CP2K was used with rev-vdW-DF2 to calculate the electron affinity and minimum direct gap of 8 films with (001) faces. The table gives the results. The crystal structures were relaxed beforehand with PBEsol.

| crystal | crystal structure | film | electron affinity (eV) | minimum direct gap (eV) |
|---|---|---|---|---|
| LiAgF4(001) | P2_1/c | 12.1 Å | 8.425 | 0.6 |
| GaInO3(001) | C2/m | 5.9 Å | 6.146 | 0.8 |
| TaInSe2S2(001) | P2_1/c | 6.3 Å | 4.979 | 1.0 |
| ScAlN2(001) | I4_1/amd | 6.3 Å | 2.577 | 1.4 |
| Sc4InN5(001) | I4/m | 4.5 Å | 2.615 | 1.5 |
| TaNO(001) | C2/m | 19.2 Å | 4.552 | 1.9 |
| BaO(001) | rock salt | 11.2 Å | 1.494 | 2.0 |
| SiO2(001) | P4_12_12 | 5.3 Å | 4.328 | 3.7 |

SiO2(001) has the largest minimum direct gap in the table, at 3.7 eV. LiAgF4(001) has the smallest, at 0.6 eV. Crystals with a larger electron affinity mostly have a smaller minimum direct gap. Check TaNO(001) and ScAlN2(001) for yourself. TaNO(001) has the larger electron affinity (4.552 eV, against 2.577 eV for ScAlN2(001)), yet its minimum direct gap (1.9 eV) is larger than that of ScAlN2(001) (1.4 eV).